**Formation energy, Young's modulus and transverse speed of sound for a set of crystals that contain tungsten**

For this exercise we took 13 crystals that contain tungsten and calculated their formation energy, Young's modulus and transverse speed of sound with MACE-MPA-0, using MACE 0.3.16. The results are in the table.

| crystal | structure | formation energy (eV/atom) | Young's modulus (GPa) | transverse speed of sound (km/s) |
|---|---|---|---|---|
| YTaW3Mo | R3m | 0.1024 | 179 | 2.199 |
| Pt2W3Si4 | C2/m | -0.1779 | 217 | 2.435 |
| Hf2W3N5 | I4/mmm | -0.7258 | 219 | 2.334 |
| V2FeW | Heusler | -0.0614 | 232 | 2.843 |
| CrWP4 | Cm | -0.3574 | 245 | 3.728 |
| V2W | cubic Laves | -0.0459 | 262 | 3.023 |
| TaWMo2 | P2/m | -0.0911 | 309 | 2.861 |
| W2Mo5 | C2/m | -0.0012 | 331 | 3.122 |
| VWCN | Pmm2 | -0.3936 | 339 | 3.380 |
| VWCN | P3m1 | -0.3591 | 361 | 3.477 |
| WMo | CsCl type | -0.0045 | 367 | 3.076 |
| Hf2V2WC5 | R-3m | -0.5182 | 448 | 4.012 |
| WMo2N3 | Cmc2_1 | -0.3288 | 562 | 4.336 |

The transverse speed of sound and the Young's modulus tended to move together. Crystals whose transverse speed of sound was higher mostly had a Young's modulus that was higher. The trend did not hold for every pair. CrWP4 had the higher transverse speed of sound (3.728 km/s against 3.076 km/s), yet its Young's modulus (245 GPa) was lower than that of WMo (367 GPa).

The transverse speed of sound was highest for WMo2N3 at 4.336 km/s and lowest for YTaW3Mo at 2.199 km/s. It was also useful to average by group. For the 3 crystals that contain carbon, the mean transverse speed of sound came to 3.623 km/s, compared with 2.996 km/s for the remaining crystals.